Calculated maximum atomic spin moment and volume per atom of crystals that contain gallium

The table below lists the maximum atomic spin moment and volume per atom of 7 crystals that contain gallium, as calculated with PBE+U in VASP. While the other values are calculated, the mean atomic mass is simply obtained from the chemical formula.

| crystal | structure | mean atomic mass (u) | max. spin moment of an atom (μB) | volume per atom (Å³) |
|---|---|---|---|---|
| La2GaCoO6 | R-3 | 50 | 0.00 | 11.67 |
| Al2GaCoO6 | R3 | 28 | 0.00 | 9.09 |
| GaNi2BiO5 | Cmcm | 53 | 1.80 | 13.20 |
| Ga4Ni3O6F6 | I-43m | 35 | 1.83 | 14.43 |
| BaGaNiF7 | C2/c | 40 | 1.84 | 13.90 |
| GaCoAu2F7 | Imma | 60 | 2.81 | 14.18 |
| Eu3GaSn2Sb | Cmce | 126 | 6.76 | 34.01 |

- If the crystals that contain oxygen are taken separately, their 4 values of maximum atomic spin moment average 0.91 μB, whereas the others average 3.80 μB.
- Comparing the columns shows that a larger volume per atom mostly accompanies a larger maximum atomic spin moment, even if the pattern has exceptions.
- Not every pair fits the tendency. The maximum atomic spin moment of BaGaNiF7 (1.84 μB) is larger than that of Ga4Ni3O6F6 (1.83 μB), but the volume per atom of BaGaNiF7, 13.90 Å³, is smaller than the 14.43 Å³ found for Ga4Ni3O6F6.